Gap between filled and empty levels and maximum shift of a host atom for silicon interstitials

For 8 silicon interstitials, VASP 6.6.1 calculations at the PBE level give the gap between filled and empty levels and maximum shift of a host atom shown below.

```
crystal	crystal structure	defect	gap between filled and empty levels (eV)	max. shift of a host atom (Å)
Si	P6_3/mmc	Si interstitial, cell of 37 atoms	0.000	0.09
Si5Ge	P3m1	Si interstitial, cell of 25 atoms	0.000	0.16
Si5Ge2Sn	R3m	Si interstitial, cell of 33 atoms	0.000	0.11
Si4Ge	Cm	Si interstitial, cell of 31 atoms	0.000	0.14
Zn2SiSnO6	R3	Si interstitial, cell of 41 atoms	0.773	1.00
Si3N4	P6_3/m	Si interstitial, cell of 29 atoms	0.991	0.27
Si2GeN4	Cc	Si interstitial, cell of 29 atoms	1.554	0.80
SiO2	C2	Si interstitial, cell of 25 atoms	2.955	1.53
```

Crystals with a larger gap between filled and empty levels mostly have a larger maximum shift of a host atom as well. Against this tendency, the gap between filled and empty levels of the Si interstitial in Si3N4 exceeds that of the Si interstitial in Zn2SiSnO6 (0.991 eV against 0.773 eV), while its maximum shift of a host atom is smaller: 0.27 Å against 1.00 Å.